We calculated the volume per atom and density for 19 crystals that contain silver, using PET-OMAD-S in UPET, and collected the results in the table that follows. Keep in mind that the mean atomic mass is fixed by the formula and isn't calculated.

```json
[
  {"crystal": "AlAg", "structure": "Cmmm", "mean atomic mass (u)": 67, "volume per atom (Å³)": 16.4, "density (g/cm³)": 6.81},
  {"crystal": "TaNbAg2", "structure": "P4/mmm", "mean atomic mass (u)": 122, "volume per atom (Å³)": 16.8, "density (g/cm³)": 12.08},
  {"crystal": "Mg5Zn5Ag2", "structure": "Pm", "mean atomic mass (u)": 55, "volume per atom (Å³)": 17.5, "density (g/cm³)": 5.26},
  {"crystal": "Hf4ZnAl6Ag", "structure": "C2/m", "mean atomic mass (u)": 87, "volume per atom (Å³)": 16.9, "density (g/cm³)": 8.61},
  {"crystal": "InCuAg", "structure": "I4mm", "mean atomic mass (u)": 95, "volume per atom (Å³)": 16.5, "density (g/cm³)": 9.63},
  {"crystal": "In4Ni3Ag", "structure": "P4/mmm", "mean atomic mass (u)": 93, "volume per atom (Å³)": 16.0, "density (g/cm³)": 9.66},
  {"crystal": "ScAgO3", "structure": "P6_3cm", "mean atomic mass (u)": 40, "volume per atom (Å³)": 12.1, "density (g/cm³)": 5.51},
  {"crystal": "MgCd4Ag5", "structure": "P4/mmm", "mean atomic mass (u)": 101, "volume per atom (Å³)": 18.0, "density (g/cm³)": 9.35},
  {"crystal": "CdAg2Au", "structure": "Heusler", "mean atomic mass (u)": 131, "volume per atom (Å³)": 17.4, "density (g/cm³)": 12.54},
  {"crystal": "Ag2Se", "structure": "antifluorite", "mean atomic mass (u)": 98, "volume per atom (Å³)": 20.7, "density (g/cm³)": 7.88},
  {"crystal": "Ag5SbS4", "structure": "Cmc2_1", "mean atomic mass (u)": 79, "volume per atom (Å³)": 19.9, "density (g/cm³)": 6.57},
  {"crystal": "CdAg2GeSe4", "structure": "I-42m", "mean atomic mass (u)": 90, "volume per atom (Å³)": 25.7, "density (g/cm³)": 5.79},
  {"crystal": "Y3Mg3Ag2Au", "structure": "Amm2", "mean atomic mass (u)": 84, "volume per atom (Å³)": 22.3, "density (g/cm³)": 6.22},
  {"crystal": "AgSn4", "structure": "Ccce", "mean atomic mass (u)": 117, "volume per atom (Å³)": 24.8, "density (g/cm³)": 7.80},
  {"crystal": "AgMo3", "structure": "Pm-3n", "mean atomic mass (u)": 99, "volume per atom (Å³)": 15.4, "density (g/cm³)": 10.65},
  {"crystal": "Ag5As", "structure": "R32", "mean atomic mass (u)": 102, "volume per atom (Å³)": 16.9, "density (g/cm³)": 10.03},
  {"crystal": "Li2AgBi", "structure": "Pm-3m", "mean atomic mass (u)": 83, "volume per atom (Å³)": 18.5, "density (g/cm³)": 7.44},
  {"crystal": "Ag4HgRh2Si", "structure": "R3m", "mean atomic mass (u)": 108, "volume per atom (Å³)": 15.6, "density (g/cm³)": 11.50},
  {"crystal": "AgSn2Pb2", "structure": "Ccc2", "mean atomic mass (u)": 152, "volume per atom (Å³)": 26.6, "density (g/cm³)": 9.48}
]
```

Looking across the table, a higher mean atomic mass tends to come with a higher density. An exception is AgSn4: its mean atomic mass is higher than that of In4Ni3Ag (117 u against 93 u), yet its density is lower (7.80 g/cm³ against 9.66 g/cm³). AgSn4 is less dense than In4Ni3Ag even though its atoms are heavier, and the reason is that they take up more room, with a volume per atom of 24.8 Å³ against 16.0 Å³. Of all the crystals here, the density is highest for CdAg2Au (12.54 g/cm³) and lowest for Mg5Zn5Ag2 (5.26 g/cm³).